### Volume per atom, formation energy and density for a set of crystals of three elements

For each of 9 crystals of three elements the table gives volume per atom, formation energy and density from r2SCAN calculations run in the unnamed code.

```
crystal  structure  volume per atom (Å³)  formation energy (eV/atom)  density (g/cm³)
Th3YN4       Pm-3m                 16.72                       -1.78           10.441
Lu2SO2        Ima2                 16.33                       -3.28            8.422
NaTa2O5       Cmmm                 12.15                       -2.82            7.939
MgHfO3         R3c                 11.36                       -3.44            7.333
In3AsN2     Cmc2_1                 18.96                       -0.11            6.530
MoSiC2         R3m                 11.61                        0.22            5.296
PdSnBr6        R-3                 28.88                       -0.63            5.063
SiSnC8          Cm                  8.25                        0.77            4.889
Mg6PdSb       Amm2                 21.05                       -0.20            3.688
```

- A higher formation energy generally goes with a lower density here, though not in every case.
- Not every pair fits. Although the formation energy of Th3YN4 is higher than that of MgHfO3 (-1.78 eV/atom, -3.44 eV/atom), its density, 10.441 g/cm³, is higher than the 7.333 g/cm³ of MgHfO3.
- Averaged over the 3 crystals that contain oxygen, the formation energy is -3.18 eV/atom, against -0.29 eV/atom for the rest.